What follows is a table of densities of states near the Fermi level for 8 crystals that contain silver, computed with PBE in ABINIT. The structures were not relaxed with the same method. That step had been done with PBEsol beforehand. Unlike the other columns, the mean atomic mass is simply worked out from the formula and is not a computed result.

```
crystal    structure  mean atomic mass (u)  DOS within 0.2 eV of the Fermi level (states/eV per atom)
Li2NbAgO4      P-6m2                    35                                                       0.19
AgGeB       P6_3/mmc                    64                                                       0.15
LiAg2Sn      Heusler                    85                                                       0.23
AgPtW6          Pm-3                   176                                                       0.84
AgPbB       P6_3/mmc                   109                                                       0.21
Li2TaAgO4      P-6m2                    46                                                       0.19
AgSiB       P6_3/mmc                    49                                                       0.15
MgAg       CsCl type                    66                                                       0.29
```

The density of states near the Fermi level and the mean atomic mass mostly move together in this table, with a higher density of states near the Fermi level usually meaning a higher mean atomic mass. An example that does not fit is Li2NbAgO4, whose density of states near the Fermi level of 0.19 states/eV per atom is higher than the 0.15 states/eV per atom of AgGeB, while its mean atomic mass, at 35 u, is lower than the 64 u of AgGeB.